Here we look at 11 crystals of space group I-4m2. For each one, the table gives the formation energy and elastic constant C12, calculated with SevenNet-l3i5 using SevenNet 0.13.0.

\begin{tabular}{lrr}
\hline
crystal & formation energy (eV/atom) & C12 (GPa) \\
\hline
HfSi2SnO8 & -2.6217 & 60.03 \\
Ti4PC & -0.6130 & 39.15 \\
Al5Sb3As2 & -0.2761 & 35.02 \\
ZrSi2SnO8 & -2.5683 & 57.41 \\
GdPdRuSi2 & -0.8848 & 123.21 \\
ZrHf2TiN4 & -1.7462 & 149.08 \\
Sc2Ga2SbN5 & -0.6808 & 79.29 \\
Zn3Te2S & -0.5488 & 26.34 \\
NbAlO4 & -2.6587 & 115.90 \\
Hg5Te4Se & -0.1759 & 19.26 \\
TiSi2SnO8 & -2.4145 & 89.29 \\
\hline
\end{tabular}

Of all the crystals in the table, ZrHf2TiN4 has the highest elastic constant C12, 149.08 GPa, and Hg5Te4Se has the lowest, 19.26 GPa. The formation energy and the elastic constant C12 tend to move in opposite directions: where the formation energy is higher, the elastic constant C12 is mostly lower. The trend is not followed by GdPdRuSi2 and HfSi2SnO8. The formation energy of GdPdRuSi2 is higher (-0.8848 eV/atom, against -2.6217 eV/atom for HfSi2SnO8), while the elastic constant C12 of GdPdRuSi2, at 123.21 GPa, is higher than the 60.03 GPa of HfSi2SnO8. HfSi2SnO8 and NbAlO4 have nearly the same formation energy (-2.6217 eV/atom and -2.6587 eV/atom), but clearly different values of the elastic constant C12: 60.03 GPa and 115.90 GPa.